Computed values of Drude plasma energy and volume per atom for crystals of space group Amm2

The table lists the Drude plasma energy and volume per atom of 16 crystals of space group Amm2, calculated with PBEsol in VASP.

```
crystal   Drude plasma energy (eV)  volume per atom (Å³)
TaW2CN2                        4.3                 10.38
VW2CN2                         4.4                  9.65
V3CN2                          3.3                  9.23
TiTaSi4                        4.1                 14.26
La2InSi                        2.7                 28.16
ZrTiSi4                        2.9                 15.15
TiTaAl4                        4.5                 15.67
Ta2Si3Ge                       5.6                 14.79
YNiC2                          3.1                 11.82
La2AlSi                        3.1                 26.20
Mo2Si3Ge                       2.3                 13.68
NbW2CN2                        4.3                 10.32
La2SiGe                        3.3                 25.34
LaNiC2                         3.2                 13.49
ZnTl                           8.6                 22.52
LuNiC2                         3.3                 11.22
```

With 8.6 eV, ZnTl has the highest Drude plasma energy of all, while the Drude plasma energy of Mo2Si3Ge, 2.3 eV, is the lowest in the table. In this table, the Drude plasma energy and the volume per atom are not related in any clear way.

Whether every one of these crystals can actually be made is not settled by such calculations. Some are known only on paper.